We calculated the minimum direct gap and electron affinity of 11 single layers. The calculations used PBE+D3 and were run in PySCF 2.15.1. These calculations start from structures relaxed with a different method, PBE+D3(BJ).

| crystal | minimum direct gap (eV) | electron affinity (eV) |
|---|---|---|
| BiSbTeSe2 | 1.21 | 4.63 |
| InSe | 1.68 | 4.36 |
| Bi2Te3 | 1.26 | 4.31 |
| BiBr3 | 3.21 | 4.29 |
| GaInTe2 | 1.56 | 3.89 |
| SnPb3I8 | 2.44 | 3.81 |
| AsP | 0.84 | 3.80 |
| InTe | 1.72 | 3.79 |
| CdI2 | 2.75 | 3.79 |
| AgI | 2.13 | 3.48 |
| Sb2Te3 | 0.92 | 3.31 |

At the top of the range in electron affinity is BiSbTeSe2, with 4.63 eV. At the bottom is Sb2Te3, with 3.31 eV. Across these crystals, the minimum direct gap says little about the electron affinity.